Here are 10 point defects in crystals that contain arsenic with their distance to the site's neighbours and substitution energy, all calculated with PBE in the unnamed plane-wave code.

```
crystal        crystal structure                      defect  mean distance to neighbours (Å)  substitution energy (eV)
Al4In4Sb3AsP4                R3m  Pb-doped, cell of 32 atoms                           2.7875                     1.188
LiZnFe2As2                  P4mm  In-doped, cell of 24 atoms                           2.7706                     1.670
In7Sb3As4                     C2  Cd-doped, cell of 28 atoms                           2.7244                     0.560
GaIn3As2P2                   R3m  Se-doped, cell of 32 atoms                           2.6977                    -0.012
Cu6PtAs                    Fm-3m  Pd-doped, cell of 32 atoms                           2.6488                     0.213
CeZnAgAs2                   P3m1  Al-doped, cell of 30 atoms                           2.5878                     0.276
AlGa3In2As6                 P3m1  Mg-doped, cell of 48 atoms                           2.5856                     0.493
Cd3As2                  P4_2/nmc   P-doped, cell of 40 atoms                           2.5733                     0.059
In4As2PN                      Cm   O-doped, cell of 32 atoms                           2.5694                    -2.916
Nb4AsP3                       Cc   S-doped, cell of 32 atoms                           2.5636                    -0.132
```

O-doped In4As2PN has the lowest substitution energy, -2.916 eV, and In-doped LiZnFe2As2 the highest, 1.670 eV. As a rule, though not a strict one, a crystal with a higher substitution energy also has a larger distance to the site's neighbours. Compare Mg-doped AlGa3In2As6 with Se-doped GaIn3As2P2. The substitution energy is 0.493 eV for Mg-doped AlGa3In2As6 and -0.012 eV for Se-doped GaIn3As2P2. The distance to the site's neighbours is 2.5856 Å and 2.6977 Å. So Mg-doped AlGa3In2As6 has the higher substitution energy and yet the smaller distance to the site's neighbours.

All defects here are neutral. Their energies assume that atoms are exchanged with the pure elements.